## Table of substitution energy and maximum atomic spin moment for point defects in crystals that contain selenium

Using VASP and PBEsol, we calculated the substitution energy and maximum atomic spin moment of 10 point defects in crystals that contain selenium, and the table that follows lists them for each crystal.

| crystal | crystal structure | defect | substitution energy (eV) | max. spin moment of an atom (μB) |
|---|---|---|---|---|
| CdCu2SnSe4 | I-42m | V-doped, cell of 32 atoms | 0.00 | 1.162 |
| In2SeS2 | I4_1md | P-doped, cell of 40 atoms | 2.15 | 0.261 |
| Ba2GeTe2Se2 | P2_1/m | Bi-doped, cell of 28 atoms | 1.65 | 0.298 |
| ZnCr2Se2O2 | Cm | Bi-doped, cell of 28 atoms | 2.02 | 2.941 |
| NiSbSe | P2_13 | Cr-doped, cell of 24 atoms | 0.75 | 2.539 |
| Al2TeSe | – | P-doped, sheet, cell of 36 atoms | 1.68 | 0.177 |
| Mg2SeS | P-4m2 | P-doped, cell of 32 atoms | 3.07 | 0.267 |
| Sn2SeO3 | R-3m | As-doped, cell of 24 atoms | 2.16 | 0.278 |
| V3As2Se3 | P-62m | Te-doped, cell of 24 atoms | 0.23 | 1.236 |
| Fe2SeO | Cmmm | Br-doped, cell of 32 atoms | 3.65 | 2.973 |

As for the substitution energy, the two ends of the range are marked by Br-doped Fe2SeO with 3.65 eV and by V-doped CdCu2SnSe4 with 0.00 eV. For this set of crystals, the substitution energy neither rises nor falls in any recognisable way with the maximum atomic spin moment. Grouping the crystals gives the following means for the substitution energy: 2.61 eV for the 3 that contain oxygen, and 1.36 eV for the remainder. Each defect is neutral, and its energy is given relative to atoms exchanged with the pure elements.